**Elastic constant C13, volume per atom and shear modulus in a set of crystals of space group I4mm**

For 8 crystals of space group I4mm, the table lists the elastic constant C13, volume per atom and shear modulus as computed with SevenNet-0. I ran all calculations in SevenNet 0.13.0.

```
crystal    C13 (GPa)  volume per atom (Å³)  shear modulus (GPa)
ZrHfTiN3         168                  11.3                110.0
NiCuRh           200                  12.4                 68.3
CoNiRuSi6        152                  13.8                 13.7
MoSiGe           149                  14.4                 54.0
CuRh2Mo2         182                  14.6                 46.3
Sr3ZrOsO7         91                  14.7                 55.3
In2Ni3Ag         100                  16.3                 20.1
Sr4BiSb           17                  39.1                  9.4
```

Sr4BiSb shows the largest volume per atom in the table, 39.1 Å³, while ZrHfTiN3 shows the smallest, 11.3 Å³. Crystals with a higher elastic constant C13 tend to have a smaller volume per atom. An exception is found for CuRh2Mo2 and CoNiRuSi6: the elastic constant C13 of CuRh2Mo2 is higher (182 GPa against 152 GPa), yet its volume per atom is larger (14.6 Å³ against 13.8 Å³).